Results for films with (11-20) faces: surface energy and band gap

The table lists surface energy and band gap for 9 films with (11-20) faces, calculated with LDA in SIESTA 5.4.2.

| crystal | crystal structure | film | surface energy (J/m²) | band gap (eV) |
|---|---|---|---|---|
| Cd2TeSe(11-20) | P3m1 | 6.7 Å | 0.377 | 1.8 |
| In2SbP(11-20) | P3m1 | 4.3 Å | 0.485 | 1.6 |
| Li2S(11-20) | P6_3/mmc | 3.9 Å | 0.622 | 3.0 |
| MgCdS2(11-20) | P3m1 | 6.0 Å | 0.657 | 2.7 |
| InAg(11-20) | WC type | 4.8 Å | 0.939 | 0.0 |
| ZnSiN2(11-20) | P3m1 | 7.6 Å | 1.641 | 1.2 |
| Al3Ir(11-20) | P6_3/mmc | 4.3 Å | 1.730 | 0.0 |
| AuPt(11-20) | WC type | 9.7 Å | 2.158 | 0.0 |
| NiPd(11-20) | R-3m | 5.3 Å | 2.549 | 0.0 |

Crystals with a higher surface energy mostly have a smaller band gap. The comparison between Li2S(11-20) and Cd2TeSe(11-20) breaks the pattern. The surface energy is 0.622 J/m² for Li2S(11-20) and 0.377 J/m² for Cd2TeSe(11-20), but the band gap of Li2S(11-20), 3.0 eV, is larger than the 1.8 eV found for Cd2TeSe(11-20). The surface energy ranges from 0.377 J/m² for Cd2TeSe(11-20) to 2.549 J/m² for NiPd(11-20).